For 15 sheets that contain bromine, the layer spacing and energy above the bulk were calculated with PBE+D3(BJ), using VASP, and are collected in the table below.

\begin{tabular}{lrrr}
\hline
crystal & form & layer spacing (Å) & energy above the bulk (J/m²) \\
\hline
LaBr2 & 2 layers & 6.8761 & 0.3 \\
Cd2AsBr & 2 layers & 7.1375 & 0.3 \\
Zr2BrN2Cl & 2 layers & 9.4728 & 0.3 \\
CdBr2 & 3 layers & 6.3415 & 0.2 \\
La2C2IBr & 2 layers & 10.3657 & 0.2 \\
MoPBr & 3 layers & 6.1636 & 1.1 \\
LiBiBr4 & 2 layers & 6.3706 & 0.2 \\
NbBrN & 3 layers & 5.5346 & 0.5 \\
NaBiAsBr & 2 layers & 7.6187 & 1.4 \\
ScVAs2Br2 & 2 layers & 6.1471 & 0.4 \\
Bi2BrClO2 & 2 layers & 7.8340 & 0.4 \\
VBrO & 2 layers & 8.3481 & 0.3 \\
AuBr & 5 layers & 6.2076 & 0.3 \\
NiBr2 & 3 layers & 6.0588 & 0.3 \\
ScAgBr4 & 2 layers & 6.2185 & 0.2 \\
\hline
\end{tabular}

With 10.3657 Å, the layer spacing of La2C2IBr is the largest in the table. The layer spacing of NbBrN, 5.5346 Å, is the smallest. No clear connection between the layer spacing and the energy above the bulk can be read from this table. MoPBr and NiBr2 almost share a layer spacing (6.1636 Å, 6.0588 Å), while their energy above the bulk values, 1.1 J/m² and 0.3 J/m², lie clearly apart.